**Crystals that contain magnesium: effective hole mass and density**

This entry covers 17 crystals that contain magnesium. Their effective hole mass and density come from HSE06 calculations run in the unnamed plane-wave code.

| crystal | hole mass (mₑ) | density (g/cm³) |
|---|---|---|
| Mg2GeSnS6 (R3) | 0.7 | 3.609 |
| MgHgTe2 (P3m1) | 0.2 | 5.763 |
| MgHgS2 (P3m1) | 0.4 | 4.934 |
| MgHfN2 (P3m1) | 0.5 | 7.720 |
| MgCdSe2 (P-4m2) | 0.4 | 4.426 |
| MgSe (rock salt) | 0.4 | 4.202 |
| MgS (wurtzite) | 0.7 | 2.063 |
| CaMg2Hg3O6 (C2/m) | 1.3 | 7.426 |
| Mg3CdSe4 (P-43m) | 0.5 | 3.854 |
| MgAs2O6 (C2/m) | 2.6 | 3.967 |
| Mg3Te2Se (Immm) | 0.5 | 4.660 |
| MgSb2O6 (C2/m) | 4.0 | 5.444 |
| MgBeC (half-Heusler) | 0.4 | 2.549 |
| Mg2SiGeSe6 (R3) | 0.5 | 4.770 |
| Mg3BeC2 (Pn-3m) | 0.4 | 2.508 |
| MgCN2 (R-3m) | 1.1 | 2.448 |
| MgWN2 (P6_3/mmc) | 0.4 | 10.229 |

The density and the effective hole mass vary largely independently of each other across the table.